We look at 8 crystals of space group Cmmm in this table. The formation energy, volume per atom and density were calculated with SevenNet-0, using SevenNet 0.13.0.

| crystal | formation energy (eV/atom) | volume per atom (Å³) | density (g/cm³) |
|---|---|---|---|
| CdSn2Pb3S6 | -0.488 | 25.4 | 6.3 |
| NbMo | -0.152 | 17.0 | 9.2 |
| TaW3 | -0.110 | 16.7 | 18.2 |
| TiAl2 | -0.469 | 16.0 | 3.5 |
| VW | -0.164 | 14.9 | 13.1 |
| Co3IrSi8 | -0.461 | 13.6 | 6.0 |
| Mg3CdF8 | -3.153 | 12.4 | 3.8 |
| FeCoNi6 | 0.003 | 10.9 | 8.9 |

In most cases a higher density goes with a higher formation energy. VW and FeCoNi6 break the pattern. VW has the higher density, at 13.1 g/cm³ against 8.9 g/cm³. Its formation energy, -0.164 eV/atom, is lower than the 0.003 eV/atom of FeCoNi6.